The density of states near the Fermi level and substitution energy shown here for 15 point defects in crystals that contain silicon were obtained by calculation, with PBEsol as the method and VASP as the program.

| crystal | crystal structure | defect | DOS within 0.4 eV of the Fermi level (states/eV per atom) | substitution energy (eV) |
|---|---|---|---|---|
| Co3Ru2Si5 | P4/mmm | Ga-doped, cell of 40 atoms | 0.5 | 3.023 |
| Co2NiIrSi4 | Pm | Fe-doped, cell of 32 atoms | 0.4 | 0.214 |
| Ni4SiGe | Pmn2_1 | Al-doped, cell of 24 atoms | 0.4 | 0.124 |
| SiGe2C | P3m1 | Al-doped, cell of 32 atoms | 0.1 | -1.131 |
| CrCo2Si | Heusler | Nb-doped, cell of 32 atoms | 0.7 | -0.187 |
| Nb6AlSiC4 | P-6m2 | B-doped, cell of 48 atoms | 0.4 | 0.004 |
| Ti3TaSi8 | Cm | Zr-doped, cell of 24 atoms | 0.3 | -0.136 |
| HfTiIr2Si4 | Pm | Co-doped, cell of 32 atoms | 0.5 | 0.627 |
| TiVSi2 | Cmmm | Y-doped, cell of 32 atoms | 0.7 | 0.084 |
| BaSrSi4 | P2/m | K-doped, cell of 24 atoms | 0.3 | 1.394 |
| Si3GeC2 | I-4m2 | As-doped, cell of 30 atoms | 0.2 | 0.172 |
| Ti2Pd3Si2 | R3m | W-doped, cell of 28 atoms | 0.6 | 2.957 |
| Ti5Si3 | P6_3/mcm | Sb-doped, cell of 48 atoms | 0.7 | 0.943 |
| ZrTiSi2 | Pmn2_1 | Ga-doped, cell of 32 atoms | 0.4 | 0.619 |
| WMoSi4 | I4_1/amd | Cr-doped, cell of 24 atoms | 0.1 | 0.613 |

The substitution energy spans from -1.131 eV for Al-doped SiGe2C up to 3.023 eV for Ga-doped Co3Ru2Si5. If we set the substitution energy against the density of states near the Fermi level, no clear pattern emerges for these crystals.

By substitution energy alone, Ga-doped ZrTiSi2 (0.619 eV) and Cr-doped WMoSi4 (0.613 eV) are hard to tell apart. Their densities of states near the Fermi level, 0.4 states/eV per atom and 0.1 states/eV per atom, are clearly different. Grouping by whether they contain carbon, we find a mean substitution energy of -0.318 eV for the 3 that do and 0.856 eV for those that do not.